# Table of formation energy and density for crystals of two elements

We ran MS2 calculations in VASP for 17 crystals of two elements and report their formation energy and density in the following table.

```
crystal             formation energy (eV/atom)  density (g/cm³)
Ta3Pt (Pm-3n)                            -0.43           18.156
Ta3Rh (Pm-3n)                            -0.33           16.069
TaN (WC type)                            -1.21           15.144
OsSi (CsCl type)                         -0.25           14.374
Ag3Au (Cu3Au type)                       -0.05           12.896
Ag3Au (P4/mmm)                           -0.03           12.869
TaAs (I4_1md)                            -0.61           12.486
TaGe (rock salt)                          0.10           12.083
AgRu (CsCl type)                          0.93           11.599
MnGa4 (Im-3m)                            -0.20            6.686
CrGa4 (Im-3m)                            -0.11            6.456
SiGe (NiAs type)                          0.46            4.753
SiGe4 (I-4m2)                             0.02            4.737
SiSn (zinc blende)                        0.19            4.513
Si3Ge5 (Pm)                               0.03            4.266
BP (rock salt)                            0.76            3.549
LaAl6 (Pm-3m)                             0.48            2.282
```

Ta3Pt has the highest density in the table, 18.156 g/cm³, and LaAl6 the lowest, 2.282 g/cm³. As a rule, the density tends to be lower where the formation energy is higher. Compare AgRu and Si3Ge5: AgRu has a higher formation energy, 0.93 eV/atom against 0.03 eV/atom, and still its density of 11.599 g/cm³ is higher than the 4.266 g/cm³ of Si3Ge5. OsSi and TaAs are another exception. OsSi has the higher formation energy (-0.25 eV/atom against -0.61 eV/atom), yet its density is higher than that of TaAs (14.374 g/cm³ against 12.486 g/cm³). Splitting the table helps here: 5 crystals contain tantalum, with a mean density of 14.788 g/cm³, while the other crystals average 7.415 g/cm³.